Below are the Young's modulus, transverse speed of sound and bulk modulus of 12 crystals of space group C2 that contain sulfur. All values come from calculations with MACE-MPA-0+D3(BJ) in MACE 0.3.16.

```
crystal,Young's modulus (GPa),transverse speed of sound (km/s),bulk modulus (GPa)
Lu4SO5,129,2.307,124
La4SeSO12,108,2.673,114
Lu4S5O,80,2.072,88
In2Cu2TeS3,54,1.947,63
Al2Ag2SeS3,38,1.799,62
InAgTeS,27,1.329,43
Na2Al2SeS3,29,2.048,37
In2CdSe2S2,41,1.792,35
AlGaP2S8,47,2.617,33
Ge2SnS6,38,2.038,28
Hg3SeS2,35,1.277,26
Hg3TeS2,31,1.211,24
```

At 124 GPa, the bulk modulus of Lu4SO5 is the highest in the set. That of Hg3TeS2, 24 GPa, is the lowest. Where the Young's modulus is higher, the bulk modulus is usually higher too. Compare Ge2SnS6 and InAgTeS. Although the Young's modulus of Ge2SnS6 is higher (38 GPa against 27 GPa), its bulk modulus (28 GPa) is lower than the 43 GPa of InAgTeS. On average, the bulk modulus is 109 GPa for the 3 crystals that contain oxygen and 39 GPa for the rest.